Calculated Fermi velocity and density of states near the Fermi level of crystals of two elements

For 11 crystals of two elements, the Fermi velocity and density of states near the Fermi level were calculated with WC, using FLEUR MaX-R8.1, and are summarised in the table. The geometries were taken from an earlier relaxation with PBEsol. The mean atomic mass follows directly from the formula of each crystal and is not a calculated result.

```
crystal            mean Fermi velocity (×10⁵ m/s)  DOS within 0.2 eV of the Fermi level (states/eV per atom)  mean atomic mass (u)
MnFe2 (Fmmm)                                 3.13                                                      1.165                    56
ZrHf3 (Pmm2)                                 3.25                                                      0.834                   157
LaIn (CsCl type)                             3.29                                                      0.602                   127
CaSi (Cmcm)                                  3.73                                                      0.461                    34
TiAs (rock salt)                             4.46                                                      0.754                    61
CoIr2 (CdI2 type)                            4.64                                                      1.080                   148
ScCu2 (I4/mmm)                               5.00                                                      0.389                    57
LiGa (Fd-3m)                                 5.16                                                      0.172                    38
GaP (NiAs type)                              7.57                                                      0.365                    50
InPb (C2/m)                                 12.24                                                      0.437                   161
SiSb (rock salt)                            14.25                                                      0.426                    75
```

The Fermi velocity is highest for SiSb, with 14.25 ×10⁵ m/s, and lowest for MnFe2, with 3.13 ×10⁵ m/s. On the whole, the Fermi velocity is lower where the density of states near the Fermi level is higher, although the tendency is not strict. An exception is seen for CoIr2 and LaIn: CoIr2 has the higher density of states near the Fermi level of the two (1.080 states/eV per atom against 0.602 states/eV per atom), yet its Fermi velocity is higher (4.64 ×10⁵ m/s against 3.29 ×10⁵ m/s).